For 14 oxygen interstitials in crystals that contain nitrogen, we calculated the gap between filled and empty levels, maximum shift of a host atom and defect formation energy with PBEsol as implemented in VASP.

\begin{tabular}{lrrrrr}
\hline
crystal & crystal structure & defect & gap between filled and empty levels (eV) & max. shift of a host atom (Å) & defect formation energy (eV) \\
\hline
Al2GaBP3N & Amm2 & O interstitial, cell of 33 atoms & 0.31 & 0.679 & -2.3 \\
ScAl3In2N6 & P3m1 & O interstitial, cell of 37 atoms & 0.93 & 0.569 & -1.1 \\
Ge3Sn3N8 & R3 & O interstitial, cell of 29 atoms & 0.77 & 0.577 & -0.7 \\
YSc2AlN4 & R3m & O interstitial, cell of 33 atoms & 0.08 & 0.346 & 0.1 \\
Sc2InN3 & Immm & O interstitial, +2.4\% biaxial strain in the (001) plane, cell of 31 atoms & 1.09 & 0.564 & 0.1 \\
Al2InN3 & P3m1 & O interstitial, cell of 37 atoms & 0.71 & 0.670 & 0.3 \\
Sc3In2N5 & C2/m & O interstitial, cell of 31 atoms & 1.13 & 0.500 & 0.6 \\
InN & zinc blende & O interstitial, cell of 33 atoms & 0.00 & 0.569 & 0.9 \\
MgCN2 & R-3m & O interstitial, cell of 33 atoms & 2.87 & 1.252 & 1.0 \\
ScAlN2 & R-3m & O interstitial, cell of 29 atoms & 1.09 & 0.455 & 1.0 \\
Al3Ga2BN6 & P31m & O interstitial, cell of 37 atoms & 2.85 & 0.541 & 1.2 \\
Si2GeN4 & P2\_1/m & O interstitial, cell of 29 atoms & 3.44 & 0.163 & 1.2 \\
AlN & wurtzite & O interstitial, cell of 37 atoms & 3.80 & 0.531 & 1.2 \\
AlGa4InN6 & Cm & O interstitial, cell of 37 atoms & 1.20 & 0.694 & 1.2 \\
\hline
\end{tabular}

Across the table, the gap between filled and empty levels spans from 0.00 eV for the O interstitial in InN up to 3.80 eV for the O interstitial in AlN. In most cases, the crystals with the higher defect formation energy also have the larger gap between filled and empty levels. The O interstitial in InN and the O interstitial in ScAl3In2N6 run against this tendency. The O interstitial in InN has the higher defect formation energy of the two (0.9 eV against -1.1 eV), yet its gap between filled and empty levels is smaller (0.00 eV against 0.93 eV). The defects considered are neutral. Defect energies are given for atoms exchanged with the pure elements.